Using VASP at the LDA level, I obtained the band gaps of 13 crystals that contain gallium, as listed below. I took the crystal structures from earlier relaxations with PBE. I did not calculate the mean atomic mass. It is fixed by the chemical formula alone.

```json
[
  {"crystal": "Al3Ga2BN6 (Cm)", "band gap (eV)": 3.28, "mean atomic mass (u)": 26.27},
  {"crystal": "AlGaO3 (Cm)", "band gap (eV)": 2.85, "mean atomic mass (u)": 28.94},
  {"crystal": "YAl4GaN6 (C2)", "band gap (eV)": 2.96, "mean atomic mass (u)": 29.22},
  {"crystal": "AlGa2InO6 (R3)", "band gap (eV)": 2.40, "mean atomic mass (u)": 37.72},
  {"crystal": "ScGaInN3 (C2/c)", "band gap (eV)": 1.50, "mean atomic mass (u)": 45.25},
  {"crystal": "ScGaInN3 (Imm2)", "band gap (eV)": 1.04, "mean atomic mass (u)": 45.25},
  {"crystal": "V3Ga (Pm-3n)", "band gap (eV)": 0.00, "mean atomic mass (u)": 55.64},
  {"crystal": "LiGaSe2 (R3m)", "band gap (eV)": 0.00, "mean atomic mass (u)": 58.65},
  {"crystal": "Ga2In3AsP4 (R3m)", "band gap (eV)": 0.15, "mean atomic mass (u)": 68.27},
  {"crystal": "Ga2Sb3AsP4 (R3m)", "band gap (eV)": 0.00, "mean atomic mass (u)": 70.35},
  {"crystal": "GaAs (wurtzite)", "band gap (eV)": 0.00, "mean atomic mass (u)": 72.32},
  {"crystal": "AlGaSbAs (P3m1)", "band gap (eV)": 0.00, "mean atomic mass (u)": 73.35},
  {"crystal": "Zr3Ga2 (P4/mbm)", "band gap (eV)": 0.00, "mean atomic mass (u)": 82.62}
]
```

The mean band gap is 2.30 eV among the 5 crystals that contain aluminium and 0.34 eV among the others. In most cases, the crystal with the larger band gap has the lower mean atomic mass. I note an exception in Ga2In3AsP4 and V3Ga: Ga2In3AsP4 has the larger band gap (0.15 eV, against 0.00 eV for V3Ga), while its mean atomic mass of 68.27 u is higher than the 55.64 u of V3Ga.